The following table gives calculated values of volume per atom, minimum direct gap and density for 7 crystals that contain silver. The calculations were carried out in VASP 6.6.1 at the revTPSS level. The column giving the mean atomic mass is determined by the formula of each crystal rather than by the calculations.

```
crystal    structure  volume per atom (Å³)  minimum direct gap (eV)  mean atomic mass (u)  density (g/cm³)
LiAgB2O4         I-4                 8.555                      3.3                    25              4.9
LiAgB2S4         I-4                15.370                      2.5                    33              3.6
LuAgS2          R-3m                18.987                      2.1                    87              7.6
AlAgS2         I-42d                21.239                      2.1                    50              3.9
AlAgSe2        I-42d                24.578                      1.4                    73              4.9
AlAgTe2        I-42d                30.459                      1.4                    98              5.3
Cs2AlAgH6      Fm-3m                14.515                      0.7                    41              4.7
```

On the whole, the mean atomic mass is higher where the volume per atom is larger, even if not every pair of crystals follows this pattern. Not all crystals follow the trend, as LiAgB2S4 and Cs2AlAgH6 show. The volume per atom is larger for LiAgB2S4 (15.370 Å³ versus 14.515 Å³), but the mean atomic mass of LiAgB2S4, 33 u, is lower than that of Cs2AlAgH6, 41 u. The volume per atom increases steadily along AlAgS2 21.239 Å³, AlAgSe2 24.578 Å³, AlAgTe2 30.459 Å³, a series in which one element descends through its group while the rest of the formula is kept.